### Calculated gap between filled and empty levels and change in volume per atom in selenium-doped crystals

Calculated gap between filled and empty levels and change in volume per atom are given here for 6 selenium-doped crystals. The method is PBE+D3(BJ), and the program is Quantum ESPRESSO 7.5.

| crystal | crystal structure | defect | gap between filled and empty levels (eV) | change in volume (%) |
|---|---|---|---|---|
| Ca2H2BrCl | P4mm | Se-doped, cell of 24 atoms | 0.0 | 0.69 |
| SiPCl | Cc | Se-doped, cell of 30 atoms | 0.0 | -3.00 |
| BiI | C2/m | Se-doped, cell of 24 atoms | 0.0 | -2.45 |
| BiSb3Te5S | R3m | Se-doped, cell of 40 atoms | 0.3 | -0.71 |
| CuBiSCl2 | Cmcm | Se-doped, cell of 30 atoms | 0.7 | 1.29 |
| BiSI | Pnma | Se-doped, cell of 24 atoms | 1.6 | 0.97 |

A larger gap between filled and empty levels mostly goes with a larger change in volume per atom. This is a tendency, not a strict rule. The tendency fails for Se-doped BiSb3Te5S and Se-doped Ca2H2BrCl. The gap between filled and empty levels is 0.3 eV for Se-doped BiSb3Te5S and 0.0 eV for Se-doped Ca2H2BrCl. The change in volume per atom is -0.71 % for Se-doped BiSb3Te5S and 0.69 % for Se-doped Ca2H2BrCl, so that of Se-doped BiSb3Te5S is smaller. In the table, 3 crystals contain sulfur. Their mean change in volume per atom is 0.52 %, against -1.59 % for the rest. Of the crystals in the table, Se-doped CuBiSCl2 has the largest change in volume per atom, at 1.29 %. The smallest change in volume per atom belongs to Se-doped SiPCl, at -3.00 %.